Computed formation energy, volume per atom and density of crystals that contain platinum

Below are the formation energy, volume per atom and density of 17 crystals that contain platinum, all calculated with SevenNet-l3i5 using SevenNet 0.13.0.

| crystal | formation energy (eV/atom) | volume per atom (Å³) | density (g/cm³) |
|---|---|---|---|
| Al8Ni6CuPt (Pmmm) | −0.665 | 12.50 | 6.9 |
| CoPtSi (P6_3/mmc) | −0.467 | 12.64 | 12.4 |
| MnCoNiPt (Pmmm) | −0.143 | 12.68 | 12.0 |
| FeCo3Pt3Mo (Pmm2) | −0.146 | 13.27 | 14.3 |
| Al5Cu3Pt2 (P4/mmm) | −0.526 | 13.78 | 8.6 |
| Ti2NiPtSi2 (Pmn2_1) | −0.937 | 14.20 | 7.9 |
| Ni2Pt2SiGe (P3m1) | −0.441 | 14.29 | 11.8 |
| NiPtW2 (Pmmm) | −0.094 | 14.66 | 17.6 |
| CoPtGe2 (Pmc2_1) | −0.363 | 14.95 | 11.1 |
| PtSi (Pnma) | −0.679 | 15.39 | 12.0 |
| Al3CuPt (P-3m1) | −0.642 | 15.74 | 7.2 |
| PtIrSiGe (Pm) | −0.558 | 15.76 | 12.9 |
| Au2PdPt12 (C2/m) | 0.003 | 16.00 | 19.7 |
| PtP2 (C2/c) | −0.644 | 17.48 | 8.1 |
| LaPt5 (P6/mmm) | −0.776 | 19.11 | 16.1 |
| Cd2AuPtGe2 (R-3m) | −0.230 | 21.90 | 9.6 |
| Cs2PtI3Cl3 (R3m) | −1.108 | 39.62 | 4.4 |

The volume per atom is largest for Cs2PtI3Cl3 (39.62 Å³) and smallest for Al8Ni6CuPt (12.50 Å³). I see no clear connection between the volume per atom and the formation energy of these crystals. For Al8Ni6CuPt the formation energy is −0.665 eV/atom and for MnCoNiPt it is −0.143 eV/atom, a clear difference, even though their volume per atom values, 12.50 Å³ and 12.68 Å³, are nearly the same.